Electron affinity, minimum direct gap and ionisation energy for a set of films with (11-20) faces

The table below lists the electron affinity, minimum direct gap and ionisation energy of 7 films with (11-20) faces, calculated with revPBE in Quantum ESPRESSO. We did not relax the structures with the same method: that step was done with PBE.

| crystal | crystal structure | film | electron affinity (eV) | minimum direct gap (eV) | ionisation energy (eV) |
|---|---|---|---|---|---|
| BiSb(11-20) | R3m | 11.2 Å | 4.2 | 0.3 | 4.33 |
| NaBiS2(11-20) | R-3m | 6.1 Å | 3.8 | 0.6 | 4.45 |
| AlBSbAs(11-20) | R3m | 3.9 Å | 3.9 | 1.4 | 5.20 |
| Al2PN(11-20) | P3m1 | 7.0 Å | 3.6 | 1.6 | 5.25 |
| CsGeBr3(11-20) | R3m | 16.0 Å | 3.4 | 2.1 | 5.48 |
| AlBN2(11-20) | R3m | 8.6 Å | 2.4 | 2.6 | 4.92 |
| Y2O3(11-20) | P-3m1 | 11.0 Å | 1.4 | 2.8 | 4.16 |

The minimum direct gap ranges from 0.3 eV for BiSb(11-20) to 2.8 eV for Y2O3(11-20). As a rule, the minimum direct gap tends to be smaller where the electron affinity is larger. Against the tendency, the minimum direct gap of AlBSbAs(11-20) is larger than that of NaBiS2(11-20) (1.4 eV against 0.6 eV), even though AlBSbAs(11-20) has the larger electron affinity (3.9 eV against 3.8 eV).